## Crystals that contain hafnium: density, formation energy and mean nearest-neighbour distance

Using PBEsol in the unnamed plane-wave code, the density, formation energy and mean nearest-neighbour distance were calculated for 10 crystals that contain hafnium, and the results are tabulated below. The mean atomic mass is not a calculated result but follows from the formula.

<table>
<tr><th>crystal</th><th>structure</th><th>density (g/cm³)</th><th>formation energy (eV/atom)</th><th>mean nearest-neighbour distance (Å)</th><th>mean atomic mass (u)</th></tr>
<tr><td>HfN</td><td>NiAs type</td><td>13.998</td><td>-1.85</td><td>2.253</td><td>96</td></tr>
<tr><td>Hf4N3</td><td>I4/mmm</td><td>13.781</td><td>-1.62</td><td>2.209</td><td>108</td></tr>
<tr><td>Hf4CN2</td><td>I-4m2</td><td>13.433</td><td>-1.37</td><td>2.224</td><td>108</td></tr>
<tr><td>ZrHf2Pb3O9</td><td>P4mm</td><td>9.442</td><td>-2.55</td><td>2.133</td><td>81</td></tr>
<tr><td>Hf2Ti3NbN6</td><td>Cm</td><td>9.135</td><td>-1.77</td><td>2.127</td><td>56</td></tr>
<tr><td>NaHf2BiO6</td><td>R3</td><td>8.553</td><td>-2.69</td><td>2.108</td><td>68</td></tr>
<tr><td>Ba4ZrHf3O12</td><td>Im-3m</td><td>7.870</td><td>-3.42</td><td>2.251</td><td>68</td></tr>
<tr><td>Hf2Pb3S7</td><td>I4/mmm</td><td>6.901</td><td>-0.89</td><td>2.589</td><td>100</td></tr>
<tr><td>Zr2HfN4</td><td>I-42d</td><td>6.416</td><td>-1.44</td><td>2.047</td><td>60</td></tr>
<tr><td>HfMoO5</td><td>Cm</td><td>5.943</td><td>-2.55</td><td>1.847</td><td>51</td></tr>
</table>

HfN has the highest density (13.998 g/cm³), while HfMoO5 has the lowest density (5.943 g/cm³). The density and the mean atomic mass broadly move together: crystals with a higher density generally have a higher mean atomic mass.

Hf2Ti3NbN6 and Hf2Pb3S7 run against this: Hf2Ti3NbN6 has the higher density (9.135 g/cm³ against 6.901 g/cm³), yet its mean atomic mass is lower, 56 u against 100 u. Density equals mean atomic mass over volume per atom. Hf2Pb3S7 has the heavier atoms, but at 24.124 Å³ per atom, against 10.263 Å³ for Hf2Ti3NbN6, they are spread out enough to make it the less dense. Crystals that contain nitrogen (5 in the table) average 11.353 g/cm³ in density, and the rest 7.742 g/cm³.